Electron affinity and minimum direct gap of films with (010) faces

The table lists the electron affinity and minimum direct gap of 18 films with (010) faces, calculated with PBEsol in GPAW 26.7.0. All calculations use crystal structures relaxed previously with r2SCAN.

| crystal | crystal structure | film | electron affinity (eV) | minimum direct gap (eV) |
|---|---|---|---|---|
| Si3Sn(010) | Fmm2 | 19.3 Å, H-capped | 3.94 | 0.4 |
| HgP4(010) | P2_1/c | 10.4 Å | 4.40 | 0.5 |
| AlIn2Sb3(010) | Imm2 | 20.3 Å | 3.88 | 0.6 |
| ZnHg2Te3(010) | Imm2 | 13.8 Å | 4.38 | 0.6 |
| Ga6As5P(010) | Cm | 17.9 Å | 4.01 | 1.0 |
| AlGa3As3P(010) | Cm | 9.9 Å | 4.25 | 1.1 |
| Pb3Se2S(010) | Immm | 12.1 Å | 3.35 | 1.1 |
| Si5Sn(010) | Imm2 | 5.9 Å, H-capped | 3.11 | 1.1 |
| Cd3SeS2(010) | Imm2 | 12.6 Å | 4.62 | 1.2 |
| BiSeI(010) | Pnma | 6.3 Å | 3.93 | 1.4 |
| Zn2BeTeS2(010) | Imm2 | 7.8 Å | 3.24 | 1.7 |
| Ta2O5(010) | Cmmm | 13.0 Å | 4.93 | 1.7 |
| GaInTeS2(010) | Imm2 | 7.5 Å | 3.10 | 1.9 |
| GaIn3P4(010) | Cm | 4.1 Å | 3.57 | 2.1 |
| Al2Ga2AsP3(010) | Cm | 3.9 Å | 3.63 | 2.2 |
| TiO2(010) | Pbca | 9.2 Å | 5.45 | 2.4 |
| SiGeO4(010) | Pc | 21.2 Å | 4.48 | 3.2 |
| Si2N2O(010) | Cmc2_1 | 11.1 Å | 3.10 | 3.3 |

Splitting the table gives a mean electron affinity of 4.49 eV for the 4 crystals that contain oxygen and 3.81 eV for all others. Here the electron affinity shows no consistent relation to the minimum direct gap.